Computed values: band gaps of crystals that contain oxygen

Calculations with WC in Quantum ESPRESSO 7.5 gave the band gaps of 17 crystals that contain oxygen. These values are collected in the table. Before these calculations, the structures had been relaxed with PBEsol. The mean atomic mass was worked out from the formula. The calculations did not produce it. Band gaps calculated with WC are usually smaller than measured ones.

```
crystal               structure  mean atomic mass (u)  band gap (eV)
SiO2                         P1                 20.03           5.65
Mg2SiGeO6                    Cc                 24.53           3.29
KO                        P-62m                 27.55           2.31
Zn2Al3GaO8                 R-3m                 29.24           3.50
NbAlO4                     P2_1                 30.65           2.56
GeO2                     P3_221                 34.88           3.37
Zr4Zn3SnO12                Im-3                 43.59           3.43
ReMoO6                   P42_12                 47.27           0.00
LaMnO3         cubic perovskite                 48.37           0.00
TaNbO5                   Pmc2_1                 50.55           2.72
W3MoO12                  P4/mmm                 52.47           0.23
Ba2TiSnO6                  Amm2                 53.72           2.13
LiAg3O2                    Ibam                 60.42           0.80
TaSbO4                   Pmn2_1                 61.12           2.08
CaHgO2                     R-3m                 68.17           2.23
ZrHfSn2Pb4O12              Amm2                 76.40           2.30
Au2IO3                     R-3m                 94.81           0.00
```

KO and ZrHfSn2Pb4O12 have nearly the same band gap, 2.31 eV and 2.30 eV. Their mean atomic mass differs clearly, 27.55 u against 76.40 u. In most pairs of crystals, the one with the larger band gap has the lower mean atomic mass. Check ZrHfSn2Pb4O12 and ReMoO6 for yourself. ZrHfSn2Pb4O12 has the larger band gap (2.30 eV, against 0.00 eV for ReMoO6), yet its mean atomic mass (76.40 u) is higher than that of ReMoO6 (47.27 u).